**Distance to the site's neighbours and change in volume per atom for a set of point defects in crystals that contain iodine**

This table holds 11 point defects in crystals that contain iodine. Each row gives the distance to the site's neighbours and change in volume per atom, calculated with SevenNet-l3i5 in SevenNet 0.13.0.

| crystal | crystal structure | defect | mean distance to neighbours (Å) | change in volume (%) |
|---|---|---|---|---|
| Cs2PtI6 | Fm-3m | 12.5% Ba | 3.942 | -2.587 |
| CsBa2PI2 | P-6m2 | S-doped, cell of 24 atoms | 3.442 | -3.228 |
| KI | rock salt | Se-doped, cell of 32 atoms | 3.272 | -0.440 |
| NaCa2TlI6 | Amm2 | Cl-doped, cell of 30 atoms | 3.096 | -1.730 |
| PbICl | Pnma | Te-doped, cell of 24 atoms | 3.042 | 5.163 |
| SrZrPI | R3m | Na-doped, cell of 28 atoms | 2.895 | -1.242 |
| ThPbI5Br | Cc | Ta-doped, cell of 32 atoms | 2.769 | -2.849 |
| BaSrI2F2 | P2_1/m | O-doped, cell of 24 atoms | 2.596 | 3.204 |
| BaLi4Se2I2 | P4/mmm | 12.5% Cl | 2.593 | -0.678 |
| CuI | zinc blende | Te-doped, cell of 32 atoms | 2.509 | 0.223 |
| Ba2AgIO6 | Fm-3m | Cl-doped, cell of 40 atoms | 2.165 | -2.813 |

- We find no clear link between the distance to the site's neighbours and the change in volume per atom in these crystals.
- At the top of the distance to the site's neighbours scale stands Cs2PtI6 with 12.5% Ba, with 3.942 Å. At the bottom stands Cl-doped Ba2AgIO6, with 2.165 Å.
- A similar distance to the site's neighbours does not mean a similar change in volume per atom. O-doped BaSrI2F2 has 2.596 Å and BaLi4Se2I2 with 12.5% Cl has 2.593 Å, but the change in volume per atom is 3.204 % for O-doped BaSrI2F2 and -0.678 % for BaLi4Se2I2 with 12.5% Cl.